Outward shift of the neighbours and maximum shift of a host atom for a set of aluminium vacancies

For 8 aluminium vacancies, the outward shift of the neighbours and maximum shift of a host atom were calculated with PBEsol using VASP 6.6.1. The results are given in the table.

| crystal | crystal structure | defect | mean outward shift of neighbours (Å) | max. shift of a host atom (Å) |
|---|---|---|---|---|
| Al2SiO5 | P-1 | Al vacancy (site 4 of 4), cell of 31 atoms | 0.2 | 0.2 |
| Al2Cu | antifluorite | Al vacancy, cell of 23 atoms | 0.0 | 0.0 |
| TiAlRu2 | Heusler | Al vacancy, cell of 31 atoms | 0.0 | 0.0 |
| Al3Rh | Cu3Au type | Al vacancy, cell of 31 atoms | -0.1 | 0.2 |
| YAl8Cu4 | I4/mmm | Al vacancy (10-fold site), cell of 25 atoms | -0.1 | 0.2 |
| Al5GaAs6 | Pmm2 | Al vacancy (site 3 of 3), cell of 23 atoms | -0.2 | 0.4 |
| Al5SbAs3P | Cm | Al vacancy (next to 2 As and 2 Sb), cell of 29 atoms | -0.3 | 0.5 |
| AlIn3Sb2P2 | R3m | Al vacancy, cell of 31 atoms | -0.5 | 2.0 |

With some exceptions, the crystals with a larger outward shift of the neighbours are those with a smaller maximum shift of a host atom. An exception is the Al vacancy in Al2SiO5: its outward shift of the neighbours is larger than that of the Al vacancy in Al2Cu (0.2 Å against 0.0 Å), yet its maximum shift of a host atom is larger (0.2 Å against 0.0 Å).